### Results for crystals that contain sulfur: density and effective hole mass

The following 11 crystals that contain sulfur were calculated with HSE06. The program was the unnamed code. The table shows their density and effective hole mass. The mean atomic mass is not a result of the calculations. It follows directly from the formula.

```
crystal      structure  density (g/cm³)  mean atomic mass (u)  hole mass (mₑ)
Ba5SeS4           C2/m              4.4                    89            0.59
Cu2HgSiSe3S         Cm              5.9                    78            0.33
InCuSeS             Cc              5.2                    72            0.43
AlTlCu2SeS3         P1              5.2                    67            0.39
Cu2HgSiS4        I-42m              5.1                    61            0.54
CdCuAgSiS4         I-4              4.4                    55            0.58
ZnS                R3m              4.1                    49            0.43
LiCdAgSiS4         I-4              3.7                    48            1.08
GeS2             I-42d              3.1                    46            0.67
Ca5SeS4           C2/m              2.9                    41            0.53
Cu2SeC2SN2          Pm              3.1                    36            0.61
```

Crystals with a higher density tend to have a smaller effective hole mass. The rule is not strict. Compare Ba5SeS4 and Ca5SeS4. The density of Ba5SeS4 is higher, at 4.4 g/cm³ against 2.9 g/cm³. Yet its effective hole mass is larger: 0.59 mₑ against 0.53 mₑ. The effective hole mass reaches its maximum for LiCdAgSiS4 and its minimum for Cu2HgSiSe3S. The two values are 1.08 mₑ and 0.33 mₑ.